The table lists the band gaps of 8 crystals of space group R3c that contain oxygen, as calculated with PBE in CP2K. All structures had been relaxed with PBEsol before the values were calculated. Values of the mean atomic mass derive from the formula rather than from the calculations.

| crystal | mean atomic mass (u) | band gap (eV) |
|---|---|---|
| ScAlO3 | 24.0 | 4.762 |
| ScGaO3 | 32.5 | 3.903 |
| ScInO3 | 41.6 | 2.913 |
| HfCdO3 | 67.8 | 2.581 |
| ZnSnO3 | 46.4 | 1.244 |
| TiAlO3 | 24.6 | 0.000 |
| CrNiO3 | 31.7 | 0.000 |
| TiGaO3 | 33.1 | 0.000 |

In the series ScAlO3 4.762 eV, ScGaO3 3.903 eV, ScInO3 2.913 eV, one element moves down its group at each step, and the band gap falls each time. The band gap and the mean atomic mass do not appear to be related in any clear way here. The mean band gap is 3.859 eV for the 3 crystals that contain scandium and 0.765 eV for all others in the table. It should be kept in mind that PBE usually gives band gaps below the measured values.